Crystals of three elements compared by elastic constant C33 and bulk modulus

The table lists the elastic constant C33 and bulk modulus of 9 crystals of three elements, calculated with r2SCAN in the unnamed code.

| crystal | C33 (GPa) | bulk modulus (GPa) |
|---|---|---|
| Al3CuIr (P3m1) | 329.7 | 144.84 |
| Al10WMo (P312) | 306.7 | 136.56 |
| ScInN2 (P3m1) | 130.2 | 136.29 |
| CuInS2 (I-42d) | 96.0 | 73.60 |
| Al4GaCo5 (P4/mmm) | 332.9 | 199.74 |
| ScIrSi3 (I4mm) | 268.5 | 138.99 |
| Mg2Ni3N (R-3m) | 243.9 | 142.41 |
| YInO3 (R32) | 202.8 | 161.42 |
| Mg5ZnS6 (P4/mmm) | 150.8 | 82.05 |

There is a general tendency for the bulk modulus to be higher where the elastic constant C33 is higher. The tendency does not hold for Al10WMo and YInO3. The elastic constant C33 of Al10WMo, 306.7 GPa, is higher than that of YInO3, 202.8 GPa, but its bulk modulus, 136.56 GPa, is lower than the 161.42 GPa of YInO3.